# Volume per atom and density for crystals that contain antimony

This table collects calculated volume per atom and density for 13 crystals that contain antimony, obtained with r2SCAN as implemented in the unnamed plane-wave code. Mean atomic masses were obtained from the formulas, not from the calculations.

| crystal | structure | volume per atom (Å³) | density (g/cm³) | mean atomic mass (u) |
|---|---|---|---|---|
| K5Sr2Sb3 | I4/mmm | 41.774 | 2.926 | 73.60 |
| LiSbSeS | Pm | 23.585 | 4.220 | 59.93 |
| AlSbAs2 | P-4m2 | 27.727 | 4.471 | 74.65 |
| AlGa7Sb6N2 | R3m | 24.272 | 5.446 | 79.60 |
| Ga3In3Sb2As4 | Cm | 27.649 | 5.489 | 91.40 |
| GaInSb2 | R3m | 32.033 | 5.547 | 107.02 |
| In2SbAs | I-42m | 31.731 | 5.577 | 106.58 |
| GeSb2Te2Se2 | Imm2 | 30.314 | 5.707 | 104.18 |
| AuSbS3 | C2/c | 23.032 | 5.983 | 82.98 |
| NiSb2O6 | P-31m | 11.378 | 6.457 | 44.25 |
| NiSnSb | Pmn2_1 | 20.779 | 7.969 | 99.72 |
| Sc2PdPtSb2 | P-4m2 | 21.315 | 8.244 | 105.82 |
| Cu2Sb | P4/nmm | 16.147 | 8.530 | 82.95 |

For density, the extremes are Cu2Sb with 8.530 g/cm³ and K5Sr2Sb3 with 2.926 g/cm³. Crystals with a larger volume per atom mostly have a lower density. Compared with LiSbSeS, In2SbAs has the larger volume per atom (31.731 Å³ against 23.585 Å³), but its density, 5.577 g/cm³, is higher than the 4.220 g/cm³ of LiSbSeS. Why is In2SbAs denser than LiSbSeS despite more room per atom? Its atoms weigh 106.58 u on average, against 59.93 u for LiSbSeS, and that accounts for the difference. A further exception is found for GaInSb2 and AlSbAs2: GaInSb2 has the larger volume per atom (32.033 Å³ against 27.727 Å³), yet its density is higher, at 5.547 g/cm³ compared with 4.471 g/cm³ for AlSbAs2. Density is mean atomic mass over volume per atom. For GaInSb2 the volume per atom is larger than for AlSbAs2, but the mean atomic mass of 107.02 u against 74.65 u more than makes up for it, so GaInSb2 is denser.